# Outward shift of the neighbours and maximum shift of a host atom across point defects in crystals that contain hafnium

Below are outward shift of the neighbours and maximum shift of a host atom of 9 point defects in crystals that contain hafnium. All values come from PET-OMat-S calculations in UPET 0.3.1.

```
crystal    crystal structure                                             defect  mean outward shift of neighbours (Å)  max. shift of a host atom (Å)
HfSiC2                  P3m1          C vacancy (site 2 of 6), cell of 35 atoms                                 0.050                          0.209
HfWO5                 Pmc2_1                 W-on-Hf antisite, cell of 28 atoms                                -0.076                          0.139
HfTe2                      –         Te-on-Hf antisite, sheet, cell of 36 atoms                                 0.076                          0.113
HfP                 P6_3/mmc                 P-on-Hf antisite, cell of 32 atoms                                -0.038                          0.092
HfWN2                  P-6m2                 W-on-Hf antisite, cell of 36 atoms                                -0.046                          0.054
ZrHf2TiO8                 P2  Zr-on-Hf antisite (site 2 of 2), cell of 36 atoms                                 0.015                          0.025
ZrHfO4                  P2_1                Zr-on-Hf antisite, cell of 24 atoms                                 0.014                          0.017
HfB2                  P6/mmm                       Hf vacancy, cell of 23 atoms                                -0.013                          0.013
ZrHf                 WC type                Hf-on-Zr antisite, cell of 36 atoms                                -0.010                          0.011
```

The outward shift of the neighbours and the maximum shift of a host atom show no clear relation in this table. The Te-on-Hf antisite in HfTe2 has the largest outward shift of the neighbours in the table, 0.076 Å. The smallest outward shift of the neighbours, -0.076 Å, belongs to the W-on-Hf antisite in HfWO5.